Calculations with PBEsol in VASP yield the volume per atom and electronic permittivity for 21 crystals of four elements. These values make up the table.

```
crystal      structure  volume per atom (Å³)  electronic relative permittivity
Na3CaLaSe4       P-43m                  32.1                              4.36
NbInS2O2          P2_1                  15.7                              9.28
AlGa2AsP2         P3m1                  21.0                             10.56
Sc2Al3InN6        P31m                  12.5                              5.85
KLaZnH6           P3m1                  10.8                              6.92
Sc2Ga2InN5        Imm2                  10.8                              9.36
Mg4HfSiO8        F-43m                  10.5                              3.34
LaYGa2O6           R32                  11.3                              4.85
Al2GaBN4            Pm                   9.5                              5.05
AlBPN       I2_12_12_1                  11.2                             11.21
MgZnSeS             Cc                  22.5                              5.43
Si3Ge2SnN8          Pm                  11.9                              4.94
ZrSnPb2O6        Fm-3m                  13.9                              6.56
Al2GaBN4          Pmm2                   9.4                              5.03
CuCNO              R3m                  11.9                              4.25
K4Li4Te3S         I4mm                  27.3                              4.41
Mg2HfTiO6         I4/m                  11.2                              5.31
NaLiTa2O6        Fm-3m                  12.2                              5.28
MgZn2BeTe4        P3m1                  27.7                              7.62
LaY2Cu3O6         C2/m                  15.9                              5.01
Sr2NbInO6        Fm-3m                  13.6                              4.63
```

Among these crystals, AlBPN reaches the highest electronic permittivity. The crystal with the lowest electronic permittivity is Mg4HfSiO8. No clear trend links the electronic permittivity to the volume per atom here. The volume per atom hardly separates K4Li4Te3S (27.3 Å³) from MgZn2BeTe4 (27.7 Å³). The electronic permittivity does, with 4.41 against 7.62.